## Calculated minimum direct gaps of crystals that contain molybdenum

Calculations with LDA (VWN), carried out in FLEUR, provide the minimum direct gaps of the 6 crystals that contain molybdenum listed below. The crystal structures used here had previously been relaxed with rVV10. It should be kept in mind that the mean atomic mass follows from the composition and was not calculated.

```
crystal           minimum direct gap (eV)  mean atomic mass (u)
Mo2Te3Se (P3m1)                     0.731                 108.9
MoSe2 (P6_3/mmc)                    1.302                  84.6
Mo2SeS3 (P3m1)                      1.149                  61.2
WMoTe4 (Pmma)                       0.833                 131.7
WMoSe3S (P3m1)                      0.837                  91.5
MoTe2 (P6_3/mmc)                    0.925                 117.0
```

- The largest minimum direct gap in the table belongs to MoSe2 (1.302 eV). The smallest belongs to Mo2Te3Se (0.731 eV).
- A tendency is apparent: where the minimum direct gap is larger, the mean atomic mass is usually lower.
- One exception is MoSe2, compared with Mo2SeS3. Although the minimum direct gap of MoSe2 is larger (1.302 eV against 1.149 eV), its mean atomic mass (84.6 u) is higher than that of Mo2SeS3 (61.2 u).
- A mean minimum direct gap of 0.830 eV is obtained for the 3 crystals that contain tellurium, against 1.096 eV for all others.